**The effective hole mass, mean nearest-neighbour distance and minimum direct gap of crystals that contain indium**

With PBE+D3(BJ) in VASP 6.6.1, the effective hole mass, mean nearest-neighbour distance and minimum direct gap were calculated for 9 crystals that contain indium. The results are listed in the table.

```
crystal,structure,hole mass (mₑ),mean nearest-neighbour distance (Å),minimum direct gap (eV)
InBr3,C2/m,1.60,2.709,2.497
Ga3In5Se6S2,P3m1,0.20,2.555,0.523
Ga6In2Te3Se5,P3m1,0.12,2.549,0.326
AlGa4In3Se8,P3m1,0.21,2.538,0.621
GaInSeS,Pm,0.24,2.486,0.703
Al2Ga5InS8,P3m1,0.57,2.359,1.450
InClO,Pmmn,1.44,2.285,2.588
In2Cd2O5,P-3m1,1.64,2.249,0.620
InB5Sb3N3,C2,0.20,1.726,0.566
```

For these crystals, the mean nearest-neighbour distance cannot be told from the effective hole mass. No clear relation is found. Of all entries, the mean nearest-neighbour distance of InBr3 is largest (2.709 Å). That of InB5Sb3N3 is smallest (1.726 Å).